The values below were calculated, not measured. They cover band gap, ionisation energy and electron affinity for 9 films with (10-10) faces and were obtained with HSEsol in VASP 6.6.1. These calculations used structures relaxed previously with PBEsol.

| crystal | crystal structure | film | band gap (eV) | ionisation energy (eV) | electron affinity (eV) |
|---|---|---|---|---|---|
| ZnO(10-10) | wurtzite | 11.2 Å | 2.420 | 7.036 | 4.6 |
| InN(10-10) | wurtzite | 6.1 Å | 1.359 | 5.824 | 4.5 |
| In3Sb2P(10-10) | – | 12 Å, P at the surface | 0.946 | 5.331 | 4.4 |
| In3Sb2As(10-10) | – | 12 Å, As at the surface | 1.071 | 5.217 | 4.1 |
| ZnSe(10-10) | wurtzite | 6.9 Å | 2.884 | 6.335 | 3.5 |
| Si(10-10) | P6_3/mmc | 6.6 Å, H-capped | 1.718 | 5.134 | 3.4 |
| ScAl2Ga3N6(10-10) | P31m | 14.5 Å | 3.582 | 6.799 | 3.2 |
| SnC(10-10) | P6_3mc | 9.2 Å, H-capped | 2.710 | 5.058 | 2.3 |
| C(10-10) | P6_3/mmc | 10.8 Å, H-capped | 2.759 | 3.598 | 0.8 |

The highest ionisation energy was found for ZnO(10-10), at 7.036 eV. The lowest ionisation energy was that of C(10-10), at 3.598 eV. On the whole, a larger electron affinity went with a higher ionisation energy in this table. Against this tendency, In3Sb2P(10-10) had a larger electron affinity than ScAl2Ga3N6(10-10) (4.4 eV and 3.2 eV) but a lower ionisation energy (5.331 eV and 6.799 eV).